Computed density, mean nearest-neighbour distance and lattice parameter b of crystals of space group Pm that contain germanium

The table lists the density, mean nearest-neighbour distance and lattice parameter b of 6 crystals of space group Pm that contain germanium, calculated with MS2 in VASP. We take the mean atomic mass from the formula. It is not a calculation result.

```
crystal,density (g/cm³),mean nearest-neighbour distance (Å),mean atomic mass (u),b (Å)
Pd2Pt2Si3Ge,10.49,2.430,95.0,3.5686
Ge5Pb3,7.30,2.599,123.1,4.0448
Ge5Sn3,5.46,2.560,89.9,4.2424
Si3Ge5,4.27,2.401,55.9,3.9475
Si4GeSn2C5,5.08,1.983,40.2,3.1694
Ni2Pt2Si3Ge,10.13,2.328,83.1,3.4802
```

The mean atomic mass and the mean nearest-neighbour distance mostly increase together across the table. Compare Pd2Pt2Si3Ge and Ge5Sn3. The mean atomic mass of Pd2Pt2Si3Ge is higher, 95.0 u against 89.9 u, yet its mean nearest-neighbour distance of 2.430 Å is smaller than the 2.560 Å of Ge5Sn3. Ge5Pb3 tops the table in mean nearest-neighbour distance with 2.599 Å. Si4GeSn2C5 sits at the bottom with 1.983 Å.

Calculations of this kind do not show whether all of these crystals can be made, and some of them exist only on paper.